### Effective electron mass and minimum direct gap across a set of crystals of three elements

Using PBEsol calculations run in Quantum ESPRESSO, the effective electron mass and minimum direct gap were determined for 9 crystals of three elements. The results are shown below. Before these calculations, the structures were relaxed with a different method, PBE. Unlike the other columns, the mean atomic mass does not come from the calculations. It is fixed by the formula of each crystal.

| crystal | structure | electron mass (mₑ) | mean atomic mass (u) | minimum direct gap (eV) |
|---|---|---|---|---|
| HfSi5N8 | R-3m | 0.446 | 30.8 | 1.82 |
| InBN2 | P3m1 | 0.157 | 38.4 | 0.74 |
| CsReO4 | I4_1/amd | 2.497 | 63.9 | 4.20 |
| Hf3Si3N8 | P-6 | 0.416 | 52.3 | 2.23 |
| ScIn3O6 | R3 | 0.258 | 48.5 | 2.07 |
| ZrGeO4 | P2_1/c | 0.492 | 38.0 | 2.33 |
| Al4SbAs3 | Amm2 | 0.102 | 56.8 | 0.66 |
| WMoO6 | Amm2 | 0.455 | 47.0 | 1.47 |
| Si2SnC3 | P3m1 | 0.311 | 35.2 | 2.40 |

The two ends of the range in minimum direct gap are marked by CsReO4, with 4.20 eV, and by Al4SbAs3, with 0.66 eV. In these crystals, a larger effective electron mass generally goes along with a larger minimum direct gap. The trend does not hold for every pair. For WMoO6 the effective electron mass is 0.455 mₑ, larger than the 0.311 mₑ of Si2SnC3, but the minimum direct gap of WMoO6 is 1.47 eV, which is smaller than the 2.40 eV found for Si2SnC3. Separating the table into the 4 crystals that contain oxygen and the rest gives mean values of the minimum direct gap of 2.52 eV and 1.57 eV respectively.